Maximum atomic spin moments in crystals that contain titanium, computed values

Here you find calculated maximum atomic spin moments for 9 crystals that contain titanium. The method is revPBE, and the program is Quantum ESPRESSO 7.5. The crystal structures were relaxed beforehand with another method, PBEsol. The mean atomic mass is not a calculated result. It follows from the formula.

| crystal | max. spin moment of an atom (μB) | mean atomic mass (u) |
|---|---|---|
| Zr2TiNbO8 (Pmmm) | 0.28 | 38 |
| Hf2TiNbO8 (Pmmm) | 0.27 | 52 |
| Ti3WO8 (C222) | 0.24 | 38 |
| HfTi2WO8 (P2) | 0.39 | 49 |
| ZrHfTiNbO8 (Pmmm) | 0.27 | 45 |
| TiFe2BiO6 (R3) | 3.56 | 46 |
| TiFeRuBiO6 (R3) | 3.43 | 51 |
| TiRu2BiO6 (R3) | 0.29 | 55 |
| TiVO4 (I4_1md) | 0.75 | 27 |

Of all crystals in the table, TiFe2BiO6 has the largest maximum atomic spin moment (3.56 μB). Ti3WO8 has the smallest maximum atomic spin moment (0.24 μB). Mean atomic mass and maximum atomic spin moment seem unrelated in this set of crystals. Neither follows the other in a clear way.